The table below lists the density and volume per atom of 20 crystals of two elements, calculated with r2SCAN+rVV10 in VASP 6.6.1. Unlike the other columns, the mean atomic mass is obtained from the formula rather than from the calculations.

| crystal | structure | density (g/cm³) | volume per atom (Å³) | mean atomic mass (u) |
|---|---|---|---|---|
| CsI | CsCl type | 4.58 | 47.0 | 129.91 |
| HgTe | zinc blende | 7.56 | 36.1 | 164.09 |
| SnSe | wurtzite | 4.86 | 33.8 | 98.84 |
| InSb | rock salt | 7.04 | 27.9 | 118.29 |
| PbS | Cmcm | 7.67 | 25.9 | 119.63 |
| MoSi2 | Pn-3m | 3.25 | 25.9 | 50.71 |
| AlAs | zinc blende | 3.73 | 22.7 | 50.95 |
| SrO | P6_3/mmc | 4.25 | 20.2 | 51.81 |
| MoS2 | P-6m2 | 4.48 | 19.8 | 53.36 |
| SiO2 | R32 | 2.11 | 15.8 | 20.03 |
| SnH2 | rutile | 4.89 | 13.7 | 40.24 |
| Cu3Ge | P-6m2 | 8.55 | 12.8 | 65.82 |
| MgB | CsCl type | 2.45 | 11.9 | 17.56 |
| TiO2 | CdI2 type | 3.86 | 11.4 | 26.62 |
| HfN | rock salt | 13.98 | 11.4 | 96.25 |
| LaB6 | Pm-3m | 4.74 | 10.2 | 29.11 |
| AlN | P6_3/mmc | 3.52 | 9.7 | 20.49 |
| Al2O3 | R-3c | 4.02 | 8.4 | 20.39 |
| LiH | rock salt | 0.83 | 7.9 | 3.97 |
| LiF | rock salt | 2.76 | 7.8 | 12.97 |

For most pairs of crystals, the one with the larger volume per atom also has the higher mean atomic mass. MoSi2 and HfN run against this tendency. MoSi2 has the larger volume per atom of the two (25.9 Å³ and 11.4 Å³), while its mean atomic mass is lower (50.71 u and 96.25 u). Likewise, SiO2 has a larger volume per atom than LaB6 (15.8 Å³ versus 10.2 Å³), while its mean atomic mass is lower, at 20.03 u against 29.11 u.